Crystals of space group P-3m1: volume per atom and density

The table lists the volume per atom and density of 10 crystals of space group P-3m1, as calculated with revTPSS in VASP. The mean atomic mass is not a calculated result but follows from the formula.

| crystal | mean atomic mass (u) | volume per atom (Å³) | density (g/cm³) |
|---|---|---|---|
| Mg3SeO2 | 30.6 | 12.875 | 4.0 |
| Zr2VC3 | 44.9 | 11.534 | 6.5 |
| Nb2VC3 | 45.5 | 10.544 | 7.2 |
| MnFe2Ni9 | 57.9 | 10.698 | 9.0 |
| Mg3Sb2 | 63.3 | 26.121 | 4.0 |
| LaAl2Ge2 | 67.6 | 22.174 | 5.1 |
| TaNbN2 | 75.5 | 10.778 | 11.6 |
| HfTaC2 | 95.9 | 12.287 | 13.0 |
| HfTa5C6 | 96.3 | 11.227 | 14.2 |
| Pb3Te2Se | 159.3 | 32.328 | 8.2 |

Among the listed crystals, 3 contain tantalum. Their mean density is 12.9 g/cm³, against 6.3 g/cm³ for the others. When the crystals are compared by mean atomic mass, those with the higher values are mostly found to have a higher density too. This does not hold for every pair. Mg3Sb2 has a higher mean atomic mass than Zr2VC3 (63.3 u against 44.9 u), but a lower density (4.0 g/cm³ against 6.5 g/cm³). Mg3Sb2 is less dense than Zr2VC3 even though its atoms are heavier. This is because they take up more room, with a volume per atom of 26.121 Å³ against 11.534 Å³. Since density is the mean atomic mass divided by the volume per atom, the larger volume outweighs the heavier atoms. Likewise, LaAl2Ge2 is found to have a higher mean atomic mass than Nb2VC3 (67.6 u and 45.5 u, respectively), yet a density that is lower (5.1 g/cm³ and 7.2 g/cm³). For LaAl2Ge2 and Nb2VC3, the ordering in density is set by the volume per atom. The atoms of LaAl2Ge2 take up more room (22.174 Å³ against 10.544 Å³), and this outweighs their higher mass, since density is the ratio of the two.